### Distance to the site's neighbours and change in volume per atom in point defects in crystals that contain tungsten, calculated values

Each row gives one of 12 point defects in crystals that contain tungsten, with the distance to the site's neighbours and change in volume per atom calculated with SCAN in VASP.

<table>
<tr><th>crystal</th><th>crystal structure</th><th>defect</th><th>mean distance to neighbours (Å)</th><th>change in volume (%)</th></tr>
<tr><td>Ta3W3N4</td><td>P4mm</td><td>25% O</td><td>2.226</td><td>0.5</td></tr>
<tr><td>WB2</td><td>P6_3/mmc</td><td>12.5% C</td><td>1.679</td><td>0.4</td></tr>
<tr><td>TaWSi3Ge</td><td>Amm2</td><td>Sb-doped, cell of 36 atoms</td><td>2.759</td><td>1.7</td></tr>
<tr><td>W3Mo2Si10</td><td>C2/m</td><td>10% Al</td><td>2.637</td><td>1.1</td></tr>
<tr><td>WMoO6</td><td>P4mm</td><td>16.7% N</td><td>1.800</td><td>1.8</td></tr>
<tr><td>W</td><td>bcc</td><td>12.5% Mo</td><td>2.730</td><td>-0.1</td></tr>
<tr><td>NbWCN</td><td>P3m1</td><td>25% Ta</td><td>2.227</td><td>-0.1</td></tr>
<tr><td>TaWO4</td><td>Cmmm</td><td>25% Br</td><td>2.664</td><td>21.9</td></tr>
<tr><td>HfWO5</td><td>Pmma</td><td>Ta-doped, cell of 28 atoms</td><td>1.962</td><td>1.4</td></tr>
<tr><td>WS3</td><td>ReO3 type</td><td>Mo-doped, cell of 32 atoms</td><td>2.331</td><td>0.1</td></tr>
<tr><td>TiW</td><td>Cmmm</td><td>25% Hf</td><td>2.757</td><td>2.8</td></tr>
<tr><td>WO3</td><td>P4/ncc</td><td>Ta-doped, cell of 32 atoms</td><td>1.980</td><td>4.0</td></tr>
</table>

No clear link between the change in volume per atom and the distance to the site's neighbours appears in these data. Averaged over the 3 crystals that contain tantalum, the change in volume per atom is 8.0 %, against 1.3 % for the rest.